## Computed maximum shift of a host atom, defect formation energy and outward shift of the neighbours for boron vacancies in crystals that contain boron

For 15 boron vacancies in crystals that contain boron, we calculated the maximum shift of a host atom, defect formation energy and outward shift of the neighbours. The calculations used PET-OMAD-S and were carried out in UPET 0.3.1.

| crystal | crystal structure | defect | max. shift of a host atom (Å) | defect formation energy (eV) | mean outward shift of neighbours (Å) |
|---|---|---|---|---|---|
| GaB2As2N | P3m1 | B vacancy (next to 1 N), cell of 53 atoms | 0.202 | 2.561 | 0.20 |
| MgHfB4 | Pmmm | B vacancy (site 1 of 2), cell of 23 atoms | 0.224 | 2.741 | 0.16 |
| Ta3V3B4 | P2/m | B vacancy (site 1 of 2), cell of 29 atoms | 0.139 | 2.693 | 0.14 |
| MgAlB4 | Immm | B vacancy, cell of 23 atoms | 0.161 | 2.387 | 0.12 |
| LiB2C4 | Cmmm | B vacancy, cell of 27 atoms | 0.148 | 4.241 | 0.07 |
| LaB6 | Pm-3m | B vacancy, cell of 27 atoms | 0.188 | 2.205 | 0.04 |
| WB2 | P6_3/mmc | B vacancy (site 1 of 3), cell of 47 atoms | 0.043 | 2.530 | 0.01 |
| NbB2 | P6/mmm | B vacancy, cell of 23 atoms | 0.028 | -0.311 | 0.00 |
| CaRh2B2 | Fddd | B vacancy, cell of 29 atoms | 0.070 | 1.563 | -0.03 |
| WMoB | P3m1 | B vacancy, cell of 26 atoms | 0.065 | 2.003 | -0.04 |
| AlBSbAs | Pmm2 | B vacancy, cell of 31 atoms | 0.262 | -0.518 | -0.07 |
| WMoB4 | P-3m1 | B vacancy (site 4 of 4), cell of 47 atoms | 0.085 | 0.538 | -0.08 |
| Li4Pd3Pt3B2 | P2_1 | B vacancy (site 1 of 2), cell of 23 atoms | 0.269 | 1.103 | -0.10 |
| AlRe2B2 | Cmmm | B vacancy, cell of 24 atoms | 0.129 | -0.684 | -0.13 |
| AlBSb2 | R3m | B vacancy, cell of 27 atoms | 1.727 | -1.190 | -0.22 |

At the top of the defect formation energy scale sits the B vacancy in LiB2C4, with 4.241 eV. At the bottom sits the B vacancy in AlBSb2, with -1.190 eV. There is a clear tendency here. The outward shift of the neighbours is usually larger when the defect formation energy is higher. The tendency does not hold for the B vacancy in LiB2C4 and the B vacancy in GaB2As2N. Of the two, the B vacancy in LiB2C4 has the higher defect formation energy, at 4.241 eV compared with 2.561 eV. But its outward shift of the neighbours of 0.07 Å is smaller than the 0.20 Å of the B vacancy in GaB2As2N.

Each defect is neutral. Its energy counts atoms as exchanged with the pure elements.